## Crystals that contain strontium, calculated formation energy and mean nearest-neighbour distance

For 16 crystals that contain strontium, the formation energy and mean nearest-neighbour distance were computed at the SevenNet-l3i5 level in SevenNet and are listed here.

```
crystal     structure  formation energy (eV/atom)  mean nearest-neighbour distance (Å)
BaSrCl2F2        Imma                     -3.2907                                2.767
Sr2OF2           Cmmm                     -3.2101                                2.483
SrZnF4         P4/mmm                     -3.0062                                2.322
SrZr2PbO6        Pmm2                     -2.8146                                2.170
SrCaTa2O6      P4/mmm                     -2.8123                                2.189
BaSrHfSnO6     P4_2/m                     -2.7985                                2.221
SrNbO3         P4/mbm                     -2.7615                                2.188
SrCl2        I4_1/amd                     -2.5004                                2.906
Sr4NbAsO8        C2/m                     -2.4700                                2.160
Sr2AlBiO6      P4/mmm                     -2.1631                                2.124
Sr2RuSnO6        C2/m                     -1.9554                                2.127
SrSn2PbO6       I-42m                     -1.7988                                2.195
SrCaPb2O6       I-42m                     -1.6717                                2.257
Sr6GeSnO2        Pmma                     -1.4691                                2.736
SrCaH4         Pmn2_1                     -0.5290                                2.352
SrLi4CS         P-6m2                     -0.1826                                2.300
```

The mean nearest-neighbour distance was largest for SrCl2 (2.906 Å) and smallest for Sr2AlBiO6 (2.124 Å). Across the table, the mean nearest-neighbour distance gave no clear indication of the formation energy. With almost equal mean nearest-neighbour distances (2.322 Å and 2.300 Å), SrZnF4 and SrLi4CS still came out with clearly different formation energies, -3.0062 eV/atom and -0.1826 eV/atom.